Below you'll find 6 sheets that contain selenium with their mean nearest-neighbour distance and band gap. These are calculated values. The method was PBE+D3(BJ), run in GPAW 26.7.0.

```
crystal                       form  mean nearest-neighbour distance (Å)  band gap (eV)
LuNbSe6               single layer                                 2.58            0.0
NiPtSe2    turned 180°, Se over Se                                 2.38            0.0
Zr2TeSe2S             single layer                                 2.65            0.0
TiTeSe        parallel, Se over Se                                 2.61            0.0
NbSe2                 single layer                                 2.60            0.0
MoTeSe     turned 180°, Se over Mo                                 2.60            0.7
```

The mean nearest-neighbour distance of Zr2TeSe2S is the largest here, 2.65 Å. The mean nearest-neighbour distance of NiPtSe2 is the smallest, 2.38 Å. Band gap and mean nearest-neighbour distance don't seem to be related here in any clear way.